Calculated values: birefringence, static permittivity and electronic permittivity of crystals of space group R-3m that contain nitrogen

Listed below are the birefringence, static permittivity and electronic permittivity of 8 crystals of space group R-3m that contain nitrogen. All values were calculated with r2SCAN in the unnamed plane-wave code.

| crystal | birefringence, extraordinary less ordinary index | static relative permittivity | electronic relative permittivity |
|---|---|---|---|
| ScGaN2 | -0.06 | 44.21 | 8.05 |
| YScIn2N4 | -0.09 | 41.77 | 8.04 |
| ScAlN2 | -0.03 | 29.71 | 7.13 |
| Si5GeN8 | 0.02 | 12.73 | 5.12 |
| CaLiMg3B3N6 | 0.10 | 39.66 | 4.28 |
| Ca3LiMgB3N6 | -0.03 | 15.22 | 4.16 |
| Li5NCl2 | -0.02 | 9.75 | 3.38 |
| MgCN2 | 0.51 | 8.07 | 3.21 |

As a tendency, a lower birefringence is found together with a higher electronic permittivity. Si5GeN8 runs against this tendency: its electronic permittivity is higher than that of Ca3LiMgB3N6 (5.12 vs. 4.16), but its birefringence is higher (0.02 vs. -0.03).